### Calculated longitudinal speed of sound, bulk modulus and minimum optical phonon frequency for crystals of space group P2/m

We start from 9 crystals of space group P2/m. For each of them the table gives the longitudinal speed of sound, bulk modulus and minimum optical phonon frequency, calculated at the PET-OMat-S level with UPET.

```
crystal     longitudinal speed of sound (km/s)  bulk modulus (GPa)  min. optical phonon at Γ (cm⁻¹)
HfCr2AlN4                                7.693               256.4                           146.29
Sc2AlInN4                                8.038               194.1                           134.09
Zr6CN5                                   7.671               232.8                           129.81
W2Si3Ge                                  6.212               201.3                           123.34
Y2ScInN4                                 7.032               165.1                            98.57
Ti3Al2Cu                                 6.117               110.5                            98.49
Al3Ga3Fe2                                6.259               110.3                            72.89
SrZrZn4Sb4                               3.342                49.8                            26.74
TaNb2P3                                  5.712               163.2                          -126.48
```

Crystals with a higher minimum optical phonon frequency mostly have a higher longitudinal speed of sound as well, although this is a tendency rather than a strict rule. Compare HfCr2AlN4 with Sc2AlInN4. Although HfCr2AlN4 has the higher minimum optical phonon frequency of the two (146.29 cm⁻¹ against 134.09 cm⁻¹), its longitudinal speed of sound of 7.693 km/s is lower than the 8.038 km/s of Sc2AlInN4. The longitudinal speed of sound is highest for Sc2AlInN4, at 8.038 km/s, and lowest for SrZrZn4Sb4, at 3.342 km/s. Look for negative entries in the phonon table. By convention these are imaginary frequencies, and an imaginary frequency tells us that the structure is not stable as given. A calculation like this cannot show that a crystal can be made, and some of the crystals listed have so far existed only on paper.